## Films with (110) faces and their calculated electron affinity, minimum direct gap and ionisation energy

This entry collects the electron affinity, minimum direct gap and ionisation energy of 9 films with (110) faces. The values are results of HSE06@PBE calculations performed with GPAW. All structures used here were first relaxed with PBE.

```
crystal        crystal structure                     film  electron affinity (eV)  minimum direct gap (eV)  ionisation energy (eV)
In3SbAs2(110)                  –  13 Å, Sb at the surface                   4.140                    0.690                   4.830
Pb2SeS(110)                 P4mm                   12.3 Å                   3.173                    1.668                   4.839
CsI(110)               CsCl type                    6.6 Å                   1.389                    4.293                   5.682
LaOF(110)           half-Heusler                    4.1 Å                   0.934                    5.730                   6.465
LiPN2(110)                 I-42d                    8.1 Å                   2.660                    4.388                   7.038
NaCl(110)              rock salt                    8.1 Å                   1.789                    5.600                   7.389
LiAgF2(110)                I-42d                    3.7 Å                   3.188                    4.536                   7.724
CaSO4(110)                 F-43m                    9.1 Å                   2.224                    5.768                   7.983
SiO2(110)                    I-4                   12.5 Å                   3.954                    5.573                   9.499
```

The ionisation energy ranges from 4.830 eV for In3SbAs2(110) to 9.499 eV for SiO2(110). A tendency is apparent: the ionisation energy is mostly higher in those crystals where the minimum direct gap is larger. An exception is found in LaOF(110) and LiAgF2(110). The minimum direct gap of LaOF(110) is larger (5.730 eV against 4.536 eV), but its ionisation energy, at 6.465 eV, is lower than that of LiAgF2(110), at 7.724 eV.